# Computed values of maximum atomic spin moments for crystals that contain lanthanum

The table lists the maximum atomic spin moments of 10 crystals that contain lanthanum, calculated with optB88-vdW in VASP. The structures entering these calculations are those obtained earlier by relaxation with PBEsol. Mean atomic masses are given by the formula of each crystal and are not calculated results.

```
crystal              mean atomic mass (u)  max. spin moment of an atom (μB)
LaZnCo4 (P-6m2)                        73                               1.2
LaMg2Ni9 (R-3m)                        60                               0.2
La2Co3 (Cmce)                          91                               0.7
LaZnCo3Ni (P-6m2)                      73                               1.2
LaNi4Cu (P-6m2)                        73                               0.2
LaZnCo2Ni2 (Ama2)                      73                               1.0
LaCrGe3 (P6_3/mmc)                     82                               1.4
LaNi4Au (P-6m2)                        95                               0.3
La2Zn2CoNi7 (P-6m2)                    73                               0.8
LaYV2O6 (P-3m1)                        43                               1.6
```

The 6 crystals that contain nickel have a mean maximum atomic spin moment of 0.6 μB, the others one of 1.2 μB. Between mean atomic mass and maximum atomic spin moment, the values in the table reveal no clear connection.